Using LDA in VASP, the distance to the site's neighbours and maximum atomic spin moment were calculated for 13 point defects in crystals that contain oxygen, and these values make up the table below.

| crystal | crystal structure | defect | mean distance to neighbours (Å) | max. spin moment of an atom (μB) |
|---|---|---|---|---|
| MgO | P4_2/mnm | Cu-doped, cell of 32 atoms | 1.9625 | 0.59 |
| CdH2O2 | – | 7.14% P, sheet | 1.4310 | 0.28 |
| SrRuP2O8 | C2/m | 12.5% N | 1.6501 | 0.56 |
| Mg2Zn3O5 | Cm | Cu-doped, cell of 30 atoms | 1.9567 | 0.55 |
| ScAlO3 | R3c | Sn-doped, cell of 40 atoms | 2.1353 | 0.26 |
| AlGa2InO6 | R3 | Pb-doped, cell of 40 atoms | 2.2901 | 0.23 |
| FeCoC2O6 | R-3 | Ga-doped, cell of 40 atoms | 1.9799 | 3.54 |
| PbO2 | Pbcn | In-doped, cell of 24 atoms | 2.1564 | 0.10 |
| Gd2O3 | P-3m1 | 5.56% N | 2.2400 | 6.78 |
| AlInO3 | R3c | Zn-doped, cell of 40 atoms | 2.0425 | 0.10 |
| MgZnO2 | P-4m2 | Ag-doped, cell of 32 atoms | 2.1672 | 0.30 |
| LuScO3 | P3m1 | Ti-doped, cell of 30 atoms | 1.9819 | 0.72 |
| Si2GeO6 | C2 | In-doped, cell of 36 atoms | 1.9973 | 0.12 |

For these crystals, the maximum atomic spin moment and the distance to the site's neighbours vary without any clear connection to each other.